Worked example: mean nearest-neighbour distance and minimum optical phonon frequency of crystals that contain nitrogen

Consider 6 crystals that contain nitrogen. For each of them, mean nearest-neighbour distance and minimum optical phonon frequency were calculated with MACE-MPA-0, using MACE 0.3.16, and the results are collected in the table.

| crystal | structure | mean nearest-neighbour distance (Å) | min. optical phonon at Γ (cm⁻¹) |
|---|---|---|---|
| Mn2Fe2N | Cmmm | 1.8882 | 17.9 |
| TaAlN2O | Fmmm | 1.9990 | −353.8 |
| Ta2RuN3 | P-6 | 2.0297 | −74.2 |
| WMoN2 | R3 | 2.1705 | 102.8 |
| Nb2RuN3 | P-3m1 | 2.1812 | −204.7 |
| ZrHfMoN3 | P3m1 | 2.2237 | −108.6 |

Plotted against each other, mean nearest-neighbour distance and minimum optical phonon frequency would show no clear trend in this table. The minimum optical phonon frequency ranges from −353.8 cm⁻¹ for TaAlN2O up to 102.8 cm⁻¹ for WMoN2. Both WMoN2 and Nb2RuN3 have close values of mean nearest-neighbour distance (2.1705 Å and 2.1812 Å), yet WMoN2 has a minimum optical phonon frequency of 102.8 cm⁻¹ and Nb2RuN3 one of −204.7 cm⁻¹. As usual, imaginary phonon frequencies appear in the table with a negative sign. Where one occurs, the structure is not stable in this form.